## Longitudinal speed of sound and Young's modulus of crystals that contain hydrogen

Using PBE in VASP, we calculated the longitudinal speed of sound and Young's modulus of 9 crystals that contain hydrogen, and the results are listed below.

```
crystal	longitudinal speed of sound (km/s)	Young's modulus (GPa)
NaLiPtH4 (I-4m2)	3.0	28.8
Sr2AsH (P4/mmm)	4.2	60.8
LiNi3H4 (Pm-3m)	6.4	181.3
NiH (rock salt)	6.1	185.2
TiNbH4 (P4/mmm)	6.6	149.5
CsAsH2O4 (P2_1)	2.8	19.1
VMoH (Cm)	6.5	225.8
LuHO2 (Pmn2_1)	5.0	158.5
KPH2 (P2_1/m)	3.4	10.4
```

At the top end of the Young's modulus range sits VMoH with 225.8 GPa, and at the bottom end sits KPH2 with 10.4 GPa. On the whole, longitudinal speed of sound and Young's modulus go together here: where the longitudinal speed of sound is higher, the Young's modulus is usually higher too. Exceptions exist. For TiNbH4, the longitudinal speed of sound is 6.6 km/s and the Young's modulus 149.5 GPa, for NiH they are 6.1 km/s and 185.2 GPa, so the longitudinal speed of sound of TiNbH4 is higher while its Young's modulus is lower.